### Point defects in crystals that contain sulfur: change in volume per atom and maximum gap near the Fermi level

Each row is one of 8 point defects in crystals that contain sulfur. The columns give the change in volume per atom and maximum gap near the Fermi level. These are calculated values (r2SCAN+D3(BJ), VASP 6.6.1).

| crystal | crystal structure | defect | change in volume (%) | max. gap near the Fermi level (eV) |
|---|---|---|---|---|
| HgS | P3_221 | Au-doped, cell of 24 atoms | -3.198 | 1.12 |
| In8TeSe6S | Cm | 12.5% Zn | -3.150 | 0.48 |
| Mo4Se5S3 | P3m1 | 6.67% P | -1.261 | 0.52 |
| SnSeS | P2_1/m | Sb-doped, cell of 24 atoms | -1.039 | 0.45 |
| BiSBr | Pnma | Se-doped, cell of 24 atoms | -0.272 | 1.24 |
| Mo2TeSeS2 | P3m1 | I-doped, cell of 24 atoms | -0.148 | 0.24 |
| As2S3 | C2/m | 12.5% Sn | 0.774 | 0.81 |
| SiS2 | P2_1/c | Sn-doped, cell of 36 atoms | 2.278 | 3.10 |

The change in volume per atom is largest for Sn-doped SiS2 (2.278 %) and smallest for Au-doped HgS (-3.198 %). We find no clear link between maximum gap near the Fermi level and change in volume per atom in this data.